This section treats 13 elemental crystals. The table gives their Poisson's ratio, shear modulus and density, each computed with PBEsol in Quantum ESPRESSO 7.5.

| crystal | structure | Poisson's ratio | shear modulus (GPa) | density (g/cm³) |
|---|---|---|---|---|
| K | hcp | 0.3489 | 1 | 0.95 |
| Na | bcc | 0.3407 | 3 | 1.05 |
| Rb | hcp | 0.3887 | 1 | 1.64 |
| S | P3_221 | 0.2564 | 7 | 2.15 |
| Si | I4_1/amd | 0.3077 | 51 | 3.11 |
| Se | P3_221 | 0.2256 | 20 | 5.46 |
| Sb | Pm-3m | 0.3343 | 24 | 7.05 |
| Pb | diamond | 0.3673 | 9 | 8.38 |
| Nb | Fd-3m | 0.3760 | 49 | 8.46 |
| Mn | bcc | 0.3895 | 63 | 8.70 |
| Ni | fcc | 0.2960 | 110 | 9.40 |
| Bi | Pm-3m | 0.3507 | 18 | 10.36 |
| Au | hcp | 0.4161 | 31 | 19.24 |

Among these crystals, Au has the highest density, 19.24 g/cm³, and K the lowest, 0.95 g/cm³. The table shows a general tendency for the density to rise as the shear modulus rises. Si and Bi depart from the trend. With a shear modulus of 51 GPa, Si exceeds Bi (18 GPa), yet the density of Si, 3.11 g/cm³, is lower than that of Bi, 10.36 g/cm³. Another exception involves Mn and Au. Although Mn has the higher shear modulus of the two, 63 GPa compared with 31 GPa, its density (8.70 g/cm³) is lower than that of Au (19.24 g/cm³).